Outward shift of the neighbours, maximum shift of a host atom and gap between filled and empty levels computed for silicon vacancies

The table below lists the outward shift of the neighbours, maximum shift of a host atom and gap between filled and empty levels of 8 silicon vacancies, calculated with PBEsol in GPAW.

```
crystal   crystal structure                                                                                            defect  mean outward shift of neighbours (Å)  max. shift of a host atom (Å)  gap between filled and empty levels (eV)
SiGe2                  P3m1                                                        Si vacancy (site 4 of 4), cell of 35 atoms                                  −0.5                           1.91                                      0.00
Si5Ge2C3                 C2                                                        Si vacancy (site 2 of 3), cell of 29 atoms                                   0.6                           1.01                                      0.20
Si3Ge                  Amm2  Si vacancy (next to 1 Ge and 3 Si), +0.75% biaxial strain in the (11-20) plane, cell of 31 atoms                                   0.4                           0.71                                      0.35
Si7Ge                  P3m1                                                        Si vacancy (site 3 of 7), cell of 31 atoms                                   0.4                           0.67                                      0.43
SiGe3Sn2               P3m1                                                       Si vacancy (next to 4 Sn), cell of 35 atoms                                  −0.4                           0.60                                      0.00
Si5GeSn2              P-42m                                        Si vacancy (next to 1 Ge, 1 Si and 2 Sn), cell of 31 atoms                                  −0.2                           0.46                                      0.00
Si5Ge                 I-4m2                                                        Si vacancy (site 3 of 3), cell of 29 atoms                                  −0.3                           0.44                                      0.00
SiC                     R3m                                                        Si vacancy (site 3 of 5), cell of 39 atoms                                   0.3                           0.31                                      0.37
```

The outward shift of the neighbours and the gap between filled and empty levels tend to rise together: where the outward shift of the neighbours is larger, the gap between filled and empty levels is usually larger too. An exception: the Si vacancy in Si5Ge2C3 has a larger outward shift of the neighbours than the Si vacancy in SiC (0.6 Å and 0.3 Å), but the gap between filled and empty levels of the Si vacancy in Si5Ge2C3, 0.20 eV, is smaller than that of the Si vacancy in SiC, 0.37 eV.